For this report I calculated the formation energy, volume per atom and density of 10 crystals of space group R3m that contain selenium, using LDA in CP2K 2026.2, and the results are gathered in the table below. The mean atomic mass in the table is not a calculated result, as it follows directly from the chemical formula.

```
crystal      formation energy (eV/atom)  mean atomic mass (u)  volume per atom (Å³)  density (g/cm³)
Al2SeS                            -0.85                 41.25                22.334              3.1
Ga2SeS                            -0.66                 62.62                22.150              4.7
In2SeS                            -0.56                 85.17                26.625              5.3
Mn4PbTe4Se                         0.07                101.63                30.439              5.5
YInTeSe                           -1.16                102.57                28.627              5.9
Zn3HgSe4                          -0.54                 89.08                23.292              6.4
MgPbSeS                           -0.92                 85.63                22.356              6.4
Cd2Hg3Se2S3                       -0.38                108.07                25.914              6.9
Cd2SnPb2Se5                       -0.46                115.28                24.696              7.8
CdPbTeSe                          -0.38                131.55                26.763              8.2
```

CdPbTeSe comes out with the highest density in the table, 8.2 g/cm³, whilst Al2SeS has the lowest density, 3.1 g/cm³. On the whole, crystals with a higher mean atomic mass also have a higher density, although the pattern is not perfect.

Mn4PbTe4Se and MgPbSeS are a case where the tendency fails, since Mn4PbTe4Se has the higher mean atomic mass (101.63 u compared with 85.63 u) but a density that is lower (5.5 g/cm³ compared with 6.4 g/cm³). The lower density of Mn4PbTe4Se compared with MgPbSeS, despite its heavier atoms, is explained by the space they occupy: the volume per atom is 30.439 Å³ for Mn4PbTe4Se and 22.356 Å³ for MgPbSeS. Since density is mean atomic mass over volume per atom, the larger volume more than offsets the extra mass. In the series Al2SeS 3.1 g/cm³, Ga2SeS 4.7 g/cm³, In2SeS 5.3 g/cm³, only one element changes, moving down its group, and the density rises at each step. For the 3 crystals that contain cadmium, the average density comes to 7.6 g/cm³, against 5.3 g/cm³ for the remaining crystals. As is usual for LDA, the volumes are likely to be slightly too small and the densities therefore slightly too high.